### Maximum zone-centre phonon frequency without LO shift and estimated Vickers hardness of crystals of space group Cm

We calculate the maximum zone-centre phonon frequency without LO shift and estimated Vickers hardness of 12 crystals of space group Cm with PBEsol in the unnamed plane-wave code, and the following table reports the results.

| crystal | max. phonon at Γ, no LO shift (cm⁻¹) | estimated Vickers hardness (GPa) |
|---|---|---|
| Al3SbAsP | 412.7 | 5.61 |
| AlGaInSb3 | 305.7 | 4.01 |
| AlGa3P2N2 | 656.4 | 10.14 |
| Al4SbAs3 | 365.8 | 5.26 |
| AlGaIn2Sb3As | 322.1 | 3.92 |
| Ga3SbAsP | 349.5 | 6.20 |
| AlInBP3 | 685.4 | 8.14 |
| AlGaInP3 | 424.3 | 6.42 |
| Al3In5As4P4 | 401.8 | 5.06 |
| In4AsP3 | 324.9 | 4.65 |
| Al2Ga3InSb6 | 311.6 | 4.18 |
| Al4SbAs2P | 409.7 | 5.66 |

A higher maximum zone-centre phonon frequency without LO shift tends to go with a higher estimated Vickers hardness in this table. Al3SbAsP and Ga3SbAsP depart from the trend. With a maximum zone-centre phonon frequency without LO shift of 412.7 cm⁻¹, Al3SbAsP exceeds Ga3SbAsP (349.5 cm⁻¹), yet the estimated Vickers hardness of Al3SbAsP, 5.61 GPa, is lower than that of Ga3SbAsP, 6.20 GPa. For the 8 crystals that contain phosphorus, the estimated Vickers hardness averages 6.49 GPa. The remaining crystals average 4.34 GPa.